# Values of density of states near the Fermi level and distance to the site's neighbours in point defects in crystals that contain tantalum

The density of states near the Fermi level and distance to the site's neighbours of 7 point defects in crystals that contain tantalum are given in the table. All of them were obtained from calculations with PBEsol in GPAW 26.7.0.

```
crystal	crystal structure	defect	DOS within 0.4 eV of the Fermi level (states/eV per atom)	mean distance to neighbours (Å)
TaVBe2B2	P-6m2	Mn-doped, cell of 24 atoms	0.26	2.338
Ta2C	CdI2 type	P-doped, cell of 27 atoms	0.33	2.339
TiTaMo2Si8	C222	6.25% Ga	0.39	2.676
TaS2	–	8.33% Nb, sheet	0.43	2.483
TaMnSi	P-62m	Ge-doped, cell of 27 atoms	0.70	2.476
TaRu	R-3m	Nb-doped, cell of 32 atoms	1.11	2.818
Hf3Ta2C5	Immm	10% B	0.24	2.292
```

There is a tendency for a larger distance to the site's neighbours to go with a higher density of states near the Fermi level. It is a tendency, not a strict rule. The tendency does not hold for TiTaMo2Si8 with 6.25% Ga and Ge-doped TaMnSi. Although TiTaMo2Si8 with 6.25% Ga has a larger distance to the site's neighbours (2.676 Å against 2.476 Å), its density of states near the Fermi level (0.39 states/eV per atom) is lower than that of Ge-doped TaMnSi (0.70 states/eV per atom). The density of states near the Fermi level ranges from 0.24 states/eV per atom for Hf3Ta2C5 with 10% B up to 1.11 states/eV per atom for Nb-doped TaRu.